Computed band gaps of selected crystals that contain antimony

The following band gaps of 7 crystals that contain antimony come from calculations I ran in VASP with r2SCAN. All structures used here had first been relaxed with PBEsol. Note on the table: the mean atomic mass is taken from the formula and is not a calculated quantity.

```
crystal              mean atomic mass (u)  band gap (eV)
LiIn3Co6Sb3 (P-6m2)                  82.3          0.000
BaAg4SbP (R3m)                      103.1          0.000
Mg4ZnSb (R-3m)                       47.4          0.000
Cs2LiSbBr6 (P4/mmm)                  87.4          0.218
KSnSb (P6_3mc)                       93.2          0.624
Al2Ga2SbAs3 (Amm2)                   67.5          0.708
SrMg2Sb2 (P-3m1)                     76.0          1.261
```

I see no clear relation between mean atomic mass and band gap in this table.